Computed layer spacing, interlayer binding energy and mean nearest-neighbour distance for sheets that contain tellurium

For 6 sheets that contain tellurium, I ran rVV10 calculations in the unnamed plane-wave code and collected the layer spacing, interlayer binding energy and mean nearest-neighbour distance in the table below.

| crystal | form | layer spacing (Å) | binding energy of the two layers (J/m²) | mean nearest-neighbour distance (Å) |
|---|---|---|---|---|
| GeBi2Te3Se | turned 180°, Se over Bi | 14.21 | 0.40 | 3.02 |
| SnSb2Te4 | parallel, Te over Sb | 14.38 | 0.38 | 3.11 |
| WTeSe | turned 180°, Se over W | 6.87 | 0.45 | 2.65 |
| SnBiSbTe4 | turned 180°, Te over Te | 15.18 | 0.24 | 3.13 |
| BiSbTeSe2 | turned 180°, Se over Se | 10.89 | 0.23 | 2.95 |
| GePbTeSe2 | parallel, Se over Pb | 10.21 | 0.56 | 2.83 |

If you rank the rows by layer spacing, the mean nearest-neighbour distance comes out in the same order with no exceptions. The extremes of the mean nearest-neighbour distance are SnBiSbTe4 at 3.13 Å and WTeSe at 2.65 Å.